## Crystals that contain ruthenium: density and volume per atom

For 12 crystals that contain ruthenium, the density and volume per atom were calculated with RPBE using VASP. The results are collected in the following table. The mean atomic mass is obtained from the formula of each compound and is therefore not an outcome of the calculations.

```
crystal             mean atomic mass (u)  density (g/cm³)  volume per atom (Å³)
Ni2RuSi6 (I4/mmm)                   43.0            5.042                  14.2
Co2RuSi6 (I4/mmm)                   43.0            5.205                  13.7
PdIrRuSi6 (P3m1)                    63.1            6.596                  15.9
Ir2RuSi6 (I4/mmm)                   72.7            7.702                  15.7
AlRu (CsCl type)                    64.0            7.725                  13.8
RuSi (P2_13)                        64.6            7.976                  13.4
FeRuBi2O6 (R3)                      67.1            8.368                  13.3
Ni2Pt2RuSi4 (P3m1)                  80.1            8.729                  15.2
Nb4Ru2CN (P-3m1)                    75.0            8.753                  14.2
RuGe (CsCl type)                    86.8           10.111                  14.3
TaAgRu2 (Heusler)                  122.7           12.791                  15.9
Co2Ni2Pt3Ru (P4mm)                 115.2           14.290                  13.4
```

Within this set, the volume per atom shows no evident dependence on the mean atomic mass.